Below are the longitudinal speed of sound, density of states near the Fermi level, elastic constant C11 and transverse speed of sound of 10 crystals with the rock-salt structure. The calculations used r2SCAN+rVV10 as implemented in VASP.

| crystal | longitudinal speed of sound (km/s) | DOS within 0.2 eV of the Fermi level (states/eV per atom) | C11 (GPa) | transverse speed of sound (km/s) |
|---|---|---|---|---|
| SnSb | 3.839 | 0.4 | 137.8 | 2.12 |
| ZrC | 8.424 | 0.1 | 486.2 | 5.15 |
| YBi | 3.728 | 0.1 | 146.0 | 2.17 |
| HfN | 6.123 | 0.3 | 644.3 | 3.49 |
| ZrN | 8.128 | 0.3 | 572.3 | 4.67 |
| YSb | 4.505 | 0.1 | 158.2 | 2.63 |
| TiAs | 6.171 | 0.8 | 298.9 | 3.52 |
| TiN | 10.280 | 0.4 | 630.0 | 6.13 |
| NbC | 8.799 | 0.4 | 674.7 | 5.21 |
| TiC | 10.365 | 0.1 | 547.8 | 6.31 |

The elastic constant C11 is highest for NbC, at 674.7 GPa, and lowest for SnSb, at 137.8 GPa. Compared pair by pair, the crystal whose elastic constant C11 is higher usually has the higher transverse speed of sound too.

HfN and ZrC run counter to this tendency. The elastic constant C11 of HfN (644.3 GPa) exceeds that of ZrC (486.2 GPa), whereas the transverse speed of sound of HfN (3.49 km/s) is lower than that of ZrC (5.15 km/s). The series TiN 630.0 GPa, ZrN 572.3 GPa, HfN 644.3 GPa changes only one element down a group. The elastic constant C11 rises at some steps and falls at others. Averaged over the 3 crystals that contain nitrogen, the elastic constant C11 is 615.5 GPa. For the rest it is 349.9 GPa.